**Calculated refractive index and linear thermal expansion coefficient at 300 K of crystals that contain lithium**

So far I have finished 10 crystals that contain lithium. The table shows their refractive index and linear thermal expansion coefficient at 300 K, all calculated with PBEsol in Quantum ESPRESSO.

| crystal | structure | long-wavelength refractive index | linear thermal expansion at 300 K (×10⁻⁶/K) |
|---|---|---|---|
| Li8Te3S | Pm-3m | 2.214 | 25 |
| LiI | zinc blende | 1.813 | 20 |
| LiMgP | half-Heusler | 2.655 | 14 |
| LiF | rock salt | 1.443 | 33 |
| NaLiNb2O6 | R3 | 2.310 | 20 |
| LiBr | rock salt | 1.888 | 44 |
| LiIO3 | P6_3 | 2.014 | 29 |
| Na5Li3Te4 | P-43m | 2.143 | 28 |
| LiCl | rock salt | 1.753 | 42 |
| LiZnP | half-Heusler | 3.162 | 15 |

Of the crystals in the table, LiBr has the largest linear thermal expansion coefficient at 300 K (44 ×10⁻⁶/K) and LiMgP the smallest linear thermal expansion coefficient at 300 K (14 ×10⁻⁶/K). I see a general tendency for a larger linear thermal expansion coefficient at 300 K to go with a lower refractive index. I note an exception in Na5Li3Te4 compared with LiI: its linear thermal expansion coefficient at 300 K is larger (28 ×10⁻⁶/K versus 20 ×10⁻⁶/K), while its refractive index is higher (2.143 versus 1.813). I see a further case with LiBr and LiF: LiBr has the larger linear thermal expansion coefficient at 300 K (44 ×10⁻⁶/K, compared with 33 ×10⁻⁶/K for LiF), but its refractive index is higher, at 1.888 against 1.443. The linear thermal expansion coefficient at 300 K grows steadily along LiF 33 ×10⁻⁶/K, LiCl 42 ×10⁻⁶/K, LiBr 44 ×10⁻⁶/K, where one element is replaced by the next one down its group.